## Computed values: maximum shift of a host atom and outward shift of the neighbours of point defects in crystals that contain tungsten

Below are 9 point defects in crystals that contain tungsten. For each, the maximum shift of a host atom and outward shift of the neighbours were calculated. The calculations used PET-OMAD-S+D3(BJ) in UPET 0.3.1.

| crystal | crystal structure | defect | max. shift of a host atom (Å) | mean outward shift of neighbours (Å) |
|---|---|---|---|---|
| W4Se7S | P3m1 | Se vacancy (site 2 of 7), cell of 35 atoms | 0.04 | -0.013 |
| W3MoSe2S6 | Cm | S-on-Se antisite (next to 3 W), cell of 36 atoms | 0.03 | -0.009 |
| WMoSeS3 | P3m1 | Mo-on-W antisite, cell of 24 atoms | 0.00 | -0.002 |
| W3MoTe2Se6 | Pm | Te-on-Se antisite (site 4 of 6), cell of 24 atoms | 0.03 | 0.028 |
| W2MoSi6 | C222 | Mo vacancy, cell of 35 atoms | 0.11 | -0.076 |
| W4Te3Se5 | P3m1 | Se-on-W antisite (site 4 of 4), cell of 36 atoms | 0.25 | 0.118 |
| WS2 | P6_3/mmc | W vacancy, cell of 23 atoms | 0.07 | -0.038 |
| WMoS4 | P-3m1 | Mo-on-W antisite, cell of 48 atoms | 0.01 | -0.002 |
| WMoSe4 | P-3m1 | Se-on-W antisite, cell of 36 atoms | 0.15 | 0.104 |

The Se-on-W antisite in W4Te3Se5 has the largest outward shift of the neighbours in the table, at 0.118 Å. The Mo vacancy in W2MoSi6 has the smallest, at -0.076 Å. Sorting by the outward shift of the neighbours does not sort the maximum shift of a host atom in any clear way.